Calculated values of surface energy and mean nearest-neighbour distance: films with (11-20) faces

The table lists the surface energy and mean nearest-neighbour distance of 10 films with (11-20) faces, calculated with MEAM in LAMMPS 22 Jul 2025.

```
crystal          crystal structure   film  surface energy (J/m²)  mean nearest-neighbour distance (Å)
MgAl2(11-20)                 P-3m1  7.4 Å                   0.72                                 2.80
MgAl7(11-20)                  R-3m  4.3 Å                   0.76                                 2.75
Ag(11-20)                     R-3m  4.3 Å                   0.96                                 2.74
Y(11-20)                       hcp  9.0 Å                   1.62                                 3.52
TiAl2Ni3(11-20)              P-3m1  4.1 Å                   1.87                                 2.49
FePd(11-20)                   R-3m  6.8 Å                   2.03                                 2.58
Pt(11-20)                      hcp  9.7 Å                   2.04                                 2.63
CoPd(11-20)                WC type  8.0 Å                   2.05                                 2.56
TiAlN2(11-20)                 R-3m  8.7 Å                   2.61                                 2.04
FePt(11-20)                   R-3m  5.4 Å                   2.63                                 2.57
```

Where the mean nearest-neighbour distance is larger, the surface energy is usually lower, although the relation is not strict. Y(11-20) does not follow this pattern: its mean nearest-neighbour distance is larger than that of MgAl7(11-20) (3.52 Å against 2.75 Å), yet its surface energy is higher (1.62 J/m² against 0.76 J/m²).